The entries in the table are the band gap and mean nearest-neighbour distance of 13 crystals that contain lithium, computed with PBE+D3 in Quantum ESPRESSO 7.5. The mean atomic mass is simply obtained from the formula, whereas the other values come from the calculations.

| crystal | structure | band gap (eV) | mean atomic mass (u) | mean nearest-neighbour distance (Å) |
|---|---|---|---|---|
| Li2O | antifluorite | 5.102 | 10 | 1.97 |
| Li2O | Pn-3m | 2.856 | 10 | 1.78 |
| LiF | rock salt | 9.349 | 13 | 2.00 |
| LiAl | WC type | 0.000 | 17 | 2.78 |
| LiS | P-62m | 0.000 | 20 | 2.35 |
| LiCl | wurtzite | 6.097 | 21 | 2.35 |
| LiCl | rock salt | 6.482 | 21 | 2.54 |
| LiAl3 | Cu3Au type | 0.000 | 22 | 2.82 |
| Li2Se | antifluorite | 2.920 | 31 | 2.55 |
| BaLiF3 | cubic perovskite | 6.681 | 40 | 2.18 |
| LiBr | rock salt | 5.094 | 43 | 2.72 |
| BaLiCl3 | cubic perovskite | 4.317 | 50 | 2.64 |
| LiI | rock salt | 4.359 | 67 | 2.97 |

If the crystals are compared in pairs, the one with the larger mean nearest-neighbour distance mostly has the higher mean atomic mass too. LiAl and BaLiF3 go against this trend. LiAl has the larger mean nearest-neighbour distance of the two (2.78 Å against 2.18 Å), yet its mean atomic mass, 17 u, is lower than that of BaLiF3, 40 u.